### Substitution energy, change in volume per atom and gap between filled and empty levels of strontium-doped crystals

The table below lists the substitution energy, change in volume per atom and gap between filled and empty levels of 9 strontium-doped crystals, calculated with r2SCAN+rVV10 in the unnamed code.

```json
[
  {"crystal": "Ba3MoO6", "crystal structure": "C2/m", "defect": "Sr-doped, cell of 40 atoms", "substitution energy (eV)": -0.8, "change in volume (%)": -1.67, "gap between filled and empty levels (eV)": 2.39},
  {"crystal": "InSe", "crystal structure": "P-6m2", "defect": "Sr-doped, cell of 32 atoms", "substitution energy (eV)": -0.5, "change in volume (%)": 2.44, "gap between filled and empty levels (eV)": 0.29},
  {"crystal": "BaCaTi2O6", "crystal structure": "Amm2", "defect": "Sr-doped, cell of 40 atoms", "substitution energy (eV)": -0.2, "change in volume (%)": -2.01, "gap between filled and empty levels (eV)": 2.53},
  {"crystal": "BaTiO3", "crystal structure": "P4mm", "defect": "Sr-doped, cell of 40 atoms", "substitution energy (eV)": -0.1, "change in volume (%)": -1.01, "gap between filled and empty levels (eV)": 2.24},
  {"crystal": "Ba2MgAs2", "crystal structure": "Cmc2_1", "defect": "Sr-doped, cell of 30 atoms", "substitution energy (eV)": -0.1, "change in volume (%)": -0.96, "gap between filled and empty levels (eV)": 1.19},
  {"crystal": "Ba3HfTi2O9", "crystal structure": "Pmm2", "defect": "Sr-doped, cell of 30 atoms", "substitution energy (eV)": 0.0, "change in volume (%)": -1.29, "gap between filled and empty levels (eV)": 2.63},
  {"crystal": "MgVO2", "crystal structure": "C2/m", "defect": "Sr-doped, cell of 32 atoms", "substitution energy (eV)": 1.9, "change in volume (%)": 4.95, "gap between filled and empty levels (eV)": 1.32},
  {"crystal": "LaYO3", "crystal structure": "R32", "defect": "Sr-doped, cell of 30 atoms", "substitution energy (eV)": 4.4, "change in volume (%)": 1.61, "gap between filled and empty levels (eV)": 0.00},
  {"crystal": "PbTiO3", "crystal structure": "P4mm", "defect": "Sr-doped, cell of 40 atoms", "substitution energy (eV)": 6.2, "change in volume (%)": 8.76, "gap between filled and empty levels (eV)": 0.00}
]
```

As a rule, the change in volume per atom goes down as the gap between filled and empty levels goes up, though not in every case. It does not hold for Sr-doped MgVO2 and Sr-doped LaYO3. Here the crystal with the larger gap between filled and empty levels, Sr-doped MgVO2 (1.32 eV against 0.00 eV), is also the one whose change in volume per atom is larger (4.95 % against 1.61 %).

Splitting the table helps here: 5 crystals contain barium, with a mean change in volume per atom of -1.39 %, against 4.44 % for the others. Of all the crystals listed, Sr-doped PbTiO3 comes out with the largest change in volume per atom (8.76 %), while Sr-doped BaCaTi2O6 has the smallest (-2.01 %).

The defects are neutral, and their energies are for atoms exchanged with the pure elements.